## Films with (110) faces: density of states near the Fermi level and work function

This table holds calculated values of density of states near the Fermi level and work function for 7 films with (110) faces. The calculations used rMS-RPBEl and were run in VASP 6.6.1. All crystals entered the calculations in structures previously relaxed with r2SCAN.

```
crystal        crystal structure    film  DOS within 0.2 eV of the Fermi level (states/eV per atom)  work function (eV)
Nb8In(110)                I4/mmm  20.8 Å                                                        1.1               4.380
Ta8Au(110)                I4/mmm  20.4 Å                                                        0.9               4.654
Ag4TeSe5(110)               I4/m  18.5 Å                                                        0.5               4.671
Mn2Al(110)                I4/mmm   9.7 Å                                                        0.8               4.700
TiSi2(110)                  Fddd   6.2 Å                                                        0.4               4.781
FeSi(110)              CsCl type  13.5 Å                                                        0.3               4.828
VO2(110)                  rutile  12.8 Å                                                        0.3               5.358
```

The work function and the density of states near the Fermi level tend to move in opposite directions. Where the work function is larger, the density of states near the Fermi level is mostly lower. Compare Mn2Al(110) and Ag4TeSe5(110): the work function is 4.700 eV for Mn2Al(110) and 4.671 eV for Ag4TeSe5(110), while the density of states near the Fermi level is 0.8 states/eV per atom and 0.5 states/eV per atom. Against the tendency, the density of states near the Fermi level of Mn2Al(110) is higher. Ta8Au(110) and Ag4TeSe5(110) have nearly the same work function, 4.654 eV and 4.671 eV, but clearly different densities of states near the Fermi level, 0.9 states/eV per atom and 0.5 states/eV per atom. Of all entries, VO2(110) has the largest work function, 5.358 eV, and Nb8In(110) the smallest, 4.380 eV.